## Table: Poisson's ratio, Grüneisen parameter, elastic constant C44 and elastic constant C12 of crystals of space group I-4

Using UPET at the PET-OMAD-S level, we calculated the Poisson's ratio, Grüneisen parameter, elastic constant C44 and elastic constant C12 of 6 crystals of space group I-4. The values are listed below.

```
crystal,Poisson's ratio,Grüneisen parameter at 300 K,C44 (GPa),C12 (GPa)
Tl2CdTe4,0.268,0.550,19,19
AlInHgSe4,0.271,0.461,25,19
AlGaHgS4,0.255,0.650,32,27
ZnGaInTe4,0.270,0.798,22,32
ZnIn2Te4,0.272,0.554,21,26
ZnGaInSe4,0.257,1.181,27,33
```

The mean elastic constant C12 is 31 GPa among the 3 crystals that contain gallium and 21 GPa among the remainder. If the crystals are compared in pairs, the one with the higher elastic constant C12 usually also has the larger Grüneisen parameter.